# Mean nearest-neighbour distance and density of crystals of space group Cmmm

Calculations with PET-MAD-S 1.6 in UPET give the mean nearest-neighbour distance and density of the 9 crystals of space group Cmmm listed here. Unlike the other columns, the mean atomic mass is not calculated but taken from the formula of each crystal.

| crystal | mean nearest-neighbour distance (Å) | mean atomic mass (u) | density (g/cm³) |
|---|---|---|---|
| La3Sn7 | 3.231 | 124.77 | 7.3 |
| TaNbMo4 | 2.744 | 109.61 | 11.1 |
| TaNb3Ru4 | 2.660 | 107.99 | 11.3 |
| CaZn2Cu3 | 2.581 | 60.25 | 6.4 |
| Al4CuRu | 2.569 | 45.42 | 5.4 |
| Sr3PbF8 | 2.514 | 51.84 | 5.2 |
| W2MoS6O3 | 2.117 | 58.67 | 4.4 |
| TiPbO4 | 1.996 | 53.18 | 7.3 |
| V2O5 | 1.803 | 25.98 | 3.8 |

- The density generally follows the mean atomic mass. A higher mean atomic mass usually comes with a higher density, though not in every case.
- The trend does not hold everywhere. Compared with TaNb3Ru4, La3Sn7 has a higher mean atomic mass (124.77 u against 107.99 u), but its density is lower (7.3 g/cm³ against 11.3 g/cm³).
- Despite heavier atoms, La3Sn7 has the lower density, since they take up more space (28.4 Å³ per atom against 15.8 Å³ for TaNb3Ru4). With density defined as mean atomic mass over volume per atom, the volume difference settles the comparison.
- The 3 crystals that contain oxygen have a mean density of 5.2 g/cm³, compared with 7.8 g/cm³ for the others.
- The density ranges from 3.8 g/cm³ for V2O5 to 11.3 g/cm³ for TaNb3Ru4.